This table covers 9 crystals that contain gallium. Their mean nearest-neighbour distance, minimum direct gap and effective electron mass were calculated in the unnamed code at the PBE level. Mean atomic mass is set by the formula alone and is not a calculated quantity.

| crystal | structure | mean atomic mass (u) | mean nearest-neighbour distance (Å) | minimum direct gap (eV) | electron mass (mₑ) |
|---|---|---|---|---|---|
| AlGa5P6 | R3 | 46.8 | 2.3808 | 1.40 | 0.172 |
| Ga5As4P | R3m | 67.9 | 2.4537 | 0.37 | 0.026 |
| Y2AlGa2InN6 | P1 | 45.3 | 2.0083 | 2.20 | 0.355 |
| ScAlGaBiO6 | R3 | 44.7 | 1.9972 | 3.19 | 0.812 |
| AlGa5N6 | Cm | 38.3 | 1.9452 | 2.04 | 0.184 |
| GaAuS3 | C2/c | 72.6 | 2.3861 | 0.49 | 0.506 |
| LaGaB2O6 | R3 | 32.6 | 1.5533 | 3.66 | 0.661 |
| GaInAg2O4 | P-6m2 | 58.0 | 2.1018 | 1.00 | 0.280 |
| Sc2GaInO6 | Cm | 37.0 | 1.9958 | 3.17 | 0.450 |

In this set, the effective electron mass is largest for ScAlGaBiO6 (0.812 mₑ) and smallest for Ga5As4P (0.026 mₑ). Looking across the table, minimum direct gap and effective electron mass mostly move together, a larger minimum direct gap usually meaning a larger effective electron mass. Compare AlGa5N6 and GaAuS3: AlGa5N6 has the larger minimum direct gap, 2.04 eV against 0.49 eV, yet its effective electron mass of 0.184 mₑ is smaller than the 0.506 mₑ found for GaAuS3. Averaged over the 4 entries that contain oxygen, the effective electron mass is 0.551 mₑ. For the rest it is 0.249 mₑ.

Whether every one of these crystals can actually be made is not settled by such calculations. Some of them exist only on paper.